### Computed volume per atom and density of crystals of space group R-3m

The table below lists volume per atom and density for 9 crystals of space group R-3m, all calculated with CHGNet 0.3.0 in the chgnet package.

```
crystal	volume per atom (Å³)	density (g/cm³)
CoPtO2	10.74	11.05
Co6Cu	10.98	9.01
HfNbO4	10.81	8.58
AlAg	17.14	6.53
Cd2SeS	22.44	6.21
AlCu	13.99	5.37
GaInP2	19.37	5.28
SiGe	21.97	3.81
K4ZnP2	33.80	1.99
```

- If you compare crystals two at a time, the one with the larger volume per atom mostly has the lower density.
- The tendency does not hold for Cd2SeS compared with GaInP2. Although the volume per atom of Cd2SeS is larger, at 22.44 Å³ against 19.37 Å³, its density of 6.21 g/cm³ is higher than the 5.28 g/cm³ of GaInP2.
- Why is Cd2SeS denser than GaInP2 when its volume per atom is larger? Its atoms are heavier on average (84.0 u against 61.6 u), and that explains it.
- Looking at the density, CoPtO2 sits at the top with 11.05 g/cm³, while K4ZnP2 is at the bottom with 1.99 g/cm³.